This table contains formation energy, volume per atom and density of 6 crystals of space group Cmcm, computed at the PBEsol level with VASP. The mean atomic mass is not a calculated result. It follows directly from the chemical formula.

| crystal | formation energy (eV/atom) | mean atomic mass (u) | volume per atom (Å³) | density (g/cm³) |
|---|---|---|---|---|
| Fe2CoPt | -0.04 | 91 | 12.2 | 12.5 |
| AgCl | -0.40 | 72 | 19.3 | 6.2 |
| NaNiF3 | -2.10 | 28 | 11.0 | 4.2 |
| Pt3Si2 | -0.70 | 128 | 14.8 | 14.4 |
| Hg2PbP2 | 0.08 | 134 | 23.2 | 9.6 |
| NiHS2 | -0.26 | 31 | 13.8 | 3.7 |

At the top of the range in volume per atom stands Hg2PbP2 with 23.2 Å³. At the bottom stands NaNiF3 with 11.0 Å³. Crystals with a higher mean atomic mass mostly have a larger volume per atom as well. One exception is given by Fe2CoPt and AgCl, with values of mean atomic mass of 91 u and 72 u and values of volume per atom of 12.2 Å³ and 19.3 Å³. Here the crystal with the higher mean atomic mass, Fe2CoPt, has the smaller volume per atom.